# Calculated effective electron mass and effective hole mass for crystals of space group P6_3mc

I ran GLLB-SC calculations in GPAW 26.7.0 for 13 crystals of space group P6_3mc, and the table collects their effective electron mass and effective hole mass. Structure relaxation was done earlier with PBEsol, and I kept those structures here. I took the mean atomic mass straight from the formula, not from the calculations.

```
crystal,electron mass (mₑ),mean atomic mass (u),hole mass (mₑ)
MgS,0.3,28,0.93
TiSi2C3,0.9,23,0.76
ZrSi2C3,0.6,31,0.43
ZnSe,0.1,72,0.30
HfSi2C3,1.0,45,0.55
Si2GeC3,0.5,27,0.65
CdS,0.2,72,0.41
CdZnS2,0.2,60,0.49
ZnTe,0.1,96,0.24
NbInC2,0.5,58,0.68
TiSiC2,0.8,25,1.91
ZnS,0.2,49,0.45
MgZnTe2,0.1,86,0.34
```

Sorting by effective hole mass puts the crystals roughly, but not exactly, in order of falling mean atomic mass. One case against the trend: for NbInC2 the effective hole mass is 0.68 mₑ and the mean atomic mass is 58 u, for ZrSi2C3 the effective hole mass is 0.43 mₑ and the mean atomic mass is 31 u. The larger effective hole mass here comes with the higher mean atomic mass. Effective hole mass ranges from 0.24 mₑ for ZnTe up to 1.91 mₑ for TiSiC2.